For each of 11 crystals of four elements, the minimum optical phonon frequency and density were calculated with PET-OMAD-S using UPET and are given in the table below.

```
crystal	structure	min. optical phonon at Γ (cm⁻¹)	density (g/cm³)
Sc4GaInN6	Cm	107.4	5.58
LuScPt2Bi2	R3m	57.7	12.33
WMoSi3Ge	Amm2	174.4	8.82
Co2PtSnO4	C2/m	73.4	9.56
Co2Sb2SO	Pm	78.1	7.48
Pb4TeSe2S	P3m1	23.8	6.61
AlGa2AsP2	Imm2	88.1	3.99
Ti3Ta3Cu2Ru4	P-3m1	46.1	11.48
Al2In2SbP3	Cmm2	48.7	4.18
Cu2HgPbTe4	I-42m	34.2	7.13
InAg6AuS4	R-3	19.2	7.74
```

The data give no clear link between the density and the minimum optical phonon frequency. The minimum optical phonon frequency is highest for WMoSi3Ge, at 174.4 cm⁻¹, and lowest for InAg6AuS4, at 19.2 cm⁻¹. The 3 crystals that contain sulfur have a mean minimum optical phonon frequency of 40.4 cm⁻¹. The others average 78.8 cm⁻¹. Some of these crystals exist only on paper, and calculations of this kind do not show which ones can be made.